Crystals that contain oxygen: minimum optical phonon frequency, elastic constant C11, mean nearest-neighbour distance and elastic constant C12

Listed below are the minimum optical phonon frequency, elastic constant C11, mean nearest-neighbour distance and elastic constant C12 of 12 crystals that contain oxygen, as calculated with SevenNet-0 in SevenNet 0.13.0.

| crystal | structure | min. optical phonon at Γ (cm⁻¹) | C11 (GPa) | mean nearest-neighbour distance (Å) | C12 (GPa) |
|---|---|---|---|---|---|
| Ca2IrSnO6 | P4/mmm | -246.8 | 236.44 | 2.1623 | 146 |
| Ca2TaSnO6 | P4/mmm | -213.3 | 211.03 | 2.1897 | 132 |
| Nb2GeO6 | P-3m1 | -210.9 | 271.89 | 2.0854 | 113 |
| SrTi2PbO6 | Fm-3m | -154.7 | 286.00 | 2.1427 | 106 |
| BaSrHfSnO6 | P4/nmm | -119.8 | 264.82 | 2.2476 | 99 |
| CsLaPb2O6 | P4/mmm | -101.5 | 189.49 | 2.3346 | 59 |
| Zn4SnO5 | R3m | 17.8 | 110.41 | 2.0293 | 112 |
| LaCuO2 | P6_3/mmc | 33.0 | 139.30 | 1.9744 | 67 |
| Ba2LiScO4 | P4/mmm | 65.7 | 161.52 | 2.1572 | 42 |
| YbYAl2O6 | P-3m1 | 73.2 | 187.82 | 1.9306 | 105 |
| LaGdP2O8 | I-4m2 | 111.1 | 198.32 | 1.7046 | 26 |
| AlInO3 | R3c | 138.2 | 325.50 | 1.9478 | 140 |

Sorting by mean nearest-neighbour distance brings out a trend: the minimum optical phonon frequency is mostly lower where the mean nearest-neighbour distance is larger, even if not in every case. Not every pair follows this. CsLaPb2O6 has a larger mean nearest-neighbour distance than Ca2IrSnO6, 2.3346 Å against 2.1623 Å, yet its minimum optical phonon frequency is higher: -101.5 cm⁻¹ against -246.8 cm⁻¹. Likewise, BaSrHfSnO6 has a larger mean nearest-neighbour distance than Nb2GeO6 (2.2476 Å and 2.0854 Å, respectively), while its minimum optical phonon frequency is higher than that of Nb2GeO6 (-119.8 cm⁻¹ against -210.9 cm⁻¹).

Phonon frequencies below zero in this table are imaginary frequencies written with a minus sign. They show that the structure is not stable in this form.